Computed values of degree of spin polarisation near the Fermi level and maximum atomic spin moment for crystals that contain iron

The 6 crystals that contain iron in the table below are compared by their degree of spin polarisation near the Fermi level and maximum atomic spin moment, which were computed with VASP 6.6.1 at the LDA+U level. These calculations start from crystal structures which had been relaxed with PBE beforehand.

| crystal | degree of spin polarisation (%) | max. spin moment of an atom (μB) |
|---|---|---|
| La2AlFeO6 (P4/mmm) | 3.6 | 4.298 |
| La2FeCoO6 (P4/mmm) | 26.3 | 4.109 |
| La2TiFeO6 (P4/mmm) | 75.1 | 3.978 |
| FeO (rock salt) | 99.1 | 3.792 |
| FeO (NiAs type) | 99.9 | 3.753 |
| FeO (P4_2/mmc) | 51.4 | 3.727 |

There is a tendency in the table for a higher degree of spin polarisation near the Fermi level to go together with a smaller maximum atomic spin moment, even if not every crystal fits it. Not all crystals fit this pattern, as the case of FeO (rock salt) and FeO (P4_2/mmc) shows: the degree of spin polarisation near the Fermi level of FeO (rock salt) is higher (99.1 % against 51.4 %), while its maximum atomic spin moment is larger (3.792 μB against 3.727 μB). The 3 crystals that contain lanthanum have a mean degree of spin polarisation near the Fermi level of 35.0 %, compared with 83.5 % for the rest. The degree of spin polarisation near the Fermi level ranges from 3.6 % for La2AlFeO6, which has the lowest degree of spin polarisation near the Fermi level, up to 99.9 % for FeO (NiAs type), which has the highest degree of spin polarisation near the Fermi level.